## Crystals of space group Pnnm that contain tin compared by lattice parameter c, density of states near the Fermi level and lattice parameter b

For 7 crystals of space group Pnnm that contain tin, we calculated the lattice parameter c, density of states near the Fermi level and lattice parameter b with PBEsol, using VASP, and collect the results here.

| crystal | c (Å) | DOS within 0.2 eV of the Fermi level (states/eV per atom) | b (Å) |
|---|---|---|---|
| SnC | 3.5340 | 0.1 | 6.253 |
| PtSn2 | 3.3948 | 0.5 | 6.516 |
| CoNiSn2 | 3.8499 | 0.6 | 6.771 |
| CoPdSn2 | 3.9269 | 0.6 | 6.922 |
| CuPdSn2 | 4.1058 | 0.4 | 7.049 |
| CuAgSn2 | 4.2962 | 0.3 | 7.254 |
| CuAuSn2 | 4.3089 | 0.3 | 7.279 |

On the whole, entries whose lattice parameter c is larger also show a larger lattice parameter b. Compare SnC and PtSn2: SnC has the larger lattice parameter c, 3.5340 Å against 3.3948 Å, yet its lattice parameter b of 6.253 Å is smaller than the 6.516 Å found for PtSn2. In this set, the lattice parameter c is largest for CuAuSn2 (4.3089 Å) and smallest for PtSn2 (3.3948 Å). Mean lattice parameter c: 4.2370 Å for the 3 crystals that contain copper, 3.6764 Å for the others.